Calculated band gap and effective electron mass for crystals that contain silver

For 7 crystals that contain silver the table gives band gap and effective electron mass. The numbers were calculated with r2SCAN+D3(BJ), run in VASP. The crystal structures were relaxed beforehand with PBE, a different method from the one used here. Unlike the other columns, the mean atomic mass is fixed by the formula rather than calculated.

| crystal | structure | mean atomic mass (u) | band gap (eV) | electron mass (mₑ) |
|---|---|---|---|---|
| Ag3Bi2SbS6 | P-3m1 | 87.97 | 0.4 | 0.2 |
| Rb5AgSe3 | P-62m | 85.79 | 1.2 | 0.3 |
| CuAg3Br2Cl2 | R-3m | 77.23 | 0.4 | 0.2 |
| RbAg3O2 | P-3m1 | 73.51 | 1.5 | 1.4 |
| CsAgF2 | R-3m | 69.69 | 2.4 | 0.5 |
| Ag2CO3 | C2/c | 45.96 | 1.8 | 0.9 |
| Li4AgCl5 | R-3m | 31.29 | 3.7 | 0.8 |

Effective electron mass and mean atomic mass roughly move against each other: where the effective electron mass is larger, the mean atomic mass is mostly lower. RbAg3O2 breaks this: its effective electron mass is larger than that of Li4AgCl5, 1.4 mₑ against 0.8 mₑ, yet its mean atomic mass is higher, 73.51 u against 31.29 u.